### Calculated density of states near the Fermi level, change in volume per atom and distance to the site's neighbours of antimony-doped crystals

The table below lists the density of states near the Fermi level, change in volume per atom and distance to the site's neighbours of 17 antimony-doped crystals, calculated with PBEsol in the unnamed plane-wave code.

| crystal | crystal structure | defect | DOS within 0.4 eV of the Fermi level (states/eV per atom) | change in volume (%) | mean distance to neighbours (Å) |
|---|---|---|---|---|---|
| TiTaCN | R3m | Sb-doped, cell of 28 atoms | 0.318 | 1.972 | 2.2284 |
| TaC | rock salt | Sb-doped, cell of 54 atoms | 0.284 | 0.812 | 2.2342 |
| WMoN2 | Pmc2_1 | Sb-doped, cell of 32 atoms | 0.386 | 2.811 | 2.3422 |
| Fe6Ge2B | P-62m | Sb-doped, cell of 27 atoms | 0.706 | 2.509 | 2.5389 |
| FeTe2 | Pnnm | Sb-doped, cell of 24 atoms | 0.381 | -0.317 | 2.5463 |
| TaNbN | P3m1 | Sb-doped, cell of 27 atoms | 0.468 | 1.168 | 2.5545 |
| BaRu2As2 | I4/mmm | Sb-doped, cell of 25 atoms | 0.413 | 1.521 | 2.5588 |
| Ni2Ge | P6_3/mmc | Sb-doped, cell of 36 atoms | 0.579 | 1.607 | 2.5702 |
| PdSe2 | Pa-3 | Sb-doped, cell of 24 atoms | 0.553 | 1.100 | 2.6285 |
| CuPtAsS2 | Cmc2_1 | Sb-doped, cell of 30 atoms | 0.231 | 3.441 | 2.6448 |
| Cr3Si | Pm-3n | Sb-doped, cell of 32 atoms | 0.747 | 3.026 | 2.6885 |
| Co3PdSi3Ge | R3 | Sb-doped, cell of 32 atoms | 0.406 | 2.025 | 2.7052 |
| PdSi | Pnma | Sb-doped, cell of 32 atoms | 0.291 | 2.350 | 2.7057 |
| TiTa2Si2 | P4/mbm | Sb-doped, cell of 30 atoms | 0.445 | 2.229 | 2.7085 |
| MnAlGe | P4/nmm | Sb-doped, cell of 24 atoms | 0.576 | 2.048 | 2.7199 |
| Hf3Si2 | P4/mbm | Sb-doped, cell of 30 atoms | 0.640 | 1.843 | 2.8185 |
| RhGe | P2_13 | Sb-doped, cell of 32 atoms | 0.326 | 1.916 | 2.8613 |

In terms of density of states near the Fermi level, the extremes are Sb-doped Cr3Si (0.747 states/eV per atom) and Sb-doped CuPtAsS2 (0.231 states/eV per atom). The distance to the site's neighbours does not appear to follow the density of states near the Fermi level in any consistent way here.